Films with (010) faces: surface energy, mean nearest-neighbour distance and minimum direct gap

This screening covers 12 films with (010) faces. For each crystal, the surface energy, mean nearest-neighbour distance and minimum direct gap were computed at the LDA level using CP2K 2026.2.

| crystal | crystal structure | film | surface energy (J/m²) | mean nearest-neighbour distance (Å) | minimum direct gap (eV) |
|---|---|---|---|---|---|
| Sn3Te2Se(010) | C2/m | 13.1 Å | 0.38 | 2.8620 | 0.39 |
| SnPb2S3(010) | Immm | 8.8 Å | 0.39 | 2.7908 | 0.49 |
| AlIn2SbP2(010) | Imm2 | 10.7 Å | 0.76 | 2.5007 | 0.60 |
| Sc2GeTe3Se(010) | Imm2 | 8.7 Å | 0.46 | 2.6684 | 0.62 |
| AlGa2N3(010) | Immm | 6.2 Å | 1.31 | 2.0400 | 0.73 |
| SnPb4Se5(010) | R-3m | 8.6 Å | 0.43 | 2.7900 | 0.74 |
| Ge2TeS(010) | Cm | 11.9 Å | 0.43 | 2.5049 | 0.83 |
| GeSnS2(010) | Cm | 7.8 Å | 0.35 | 2.4659 | 0.89 |
| AlIn2P3(010) | Cc | 10.5 Å | 0.78 | 2.3887 | 1.45 |
| SnSiO4(010) | Cmmm | 12.9 Å | 1.49 | 1.8310 | 1.76 |
| CdSiN2(010) | Pna2_1 | 6.7 Å | 2.10 | 1.8037 | 1.93 |
| TiO2(010) | Pbca | 9.3 Å | 1.33 | 1.8350 | 2.56 |

Crystals with a larger minimum direct gap tend to have a smaller mean nearest-neighbour distance. The trend is not strict. The trend does not hold for SnPb4Se5(010) and AlIn2SbP2(010). SnPb4Se5(010) has a larger minimum direct gap than AlIn2SbP2(010) (0.74 eV and 0.60 eV). Its mean nearest-neighbour distance of 2.7900 Å is still larger than the 2.5007 Å of AlIn2SbP2(010). In minimum direct gap, AlGa2N3(010) and SnPb4Se5(010) are almost the same, with 0.73 eV and 0.74 eV. In mean nearest-neighbour distance, they differ markedly, with 2.0400 Å and 2.7900 Å. The minimum direct gap of TiO2(010) is the largest in this set, at 2.56 eV. At the other end, Sn3Te2Se(010) has a minimum direct gap of 0.39 eV. Splitting the table helps here. The 3 crystals that contain selenium average 0.58 eV in minimum direct gap, and the rest average 1.25 eV.